## Results for crystals of four elements: estimated Vickers hardness, band gap and Poisson's ratio

We calculate the estimated Vickers hardness, band gap and Poisson's ratio of 11 crystals of four elements with optB88-vdW, using CP2K, and collect the results in the table below.

\begin{tabular}{lrrrr}
\hline
crystal & structure & estimated Vickers hardness (GPa) & band gap (eV) & Poisson's ratio \\
\hline
AlGaSbP & Pmm2 & 5.63 & 0.192 & 0.241 \\
AlIn2Sb2P & I-4m2 & 3.70 & 0.000 & 0.275 \\
AlGaInAs3 & P3m1 & 4.92 & 0.000 & 0.258 \\
AlGaInSb3 & P3m1 & 3.59 & 0.000 & 0.260 \\
Al3GaSb3P & R3m & 4.99 & 0.348 & 0.245 \\
AlInSbAs & P3m1 & 3.81 & 0.000 & 0.276 \\
AlIn2Sb2As & I-4m2 & 3.44 & 0.000 & 0.278 \\
Al3BAs2P2 & P3m1 & 7.58 & 0.644 & 0.245 \\
AlGa2As2P & I-4m2 & 6.56 & 0.932 & 0.231 \\
AlGa3Sb3P & R3m & 4.74 & 0.000 & 0.239 \\
AlInAsP & P3m1 & 5.04 & 0.492 & 0.273 \\
\hline
\end{tabular}

Crystals with a higher estimated Vickers hardness mostly have a lower Poisson's ratio. AlInAsP departs from this tendency. Its estimated Vickers hardness is higher than that of AlGa3Sb3P (5.04 GPa against 4.74 GPa), but its Poisson's ratio is higher (0.273 against 0.239).

A further exception appears for AlInSbAs and AlGaInSb3. Although AlInSbAs has the higher estimated Vickers hardness, with 3.81 GPa against 3.59 GPa for AlGaInSb3, the calculation gives AlInSbAs a Poisson's ratio of 0.276, which is higher than the 0.260 of AlGaInSb3. The Poisson's ratio spans from 0.231 for AlGa2As2P to 0.278 for AlIn2Sb2As. Grouping the 6 crystals that contain indium gives a mean Poisson's ratio of 0.270. Outside this group the mean is 0.240.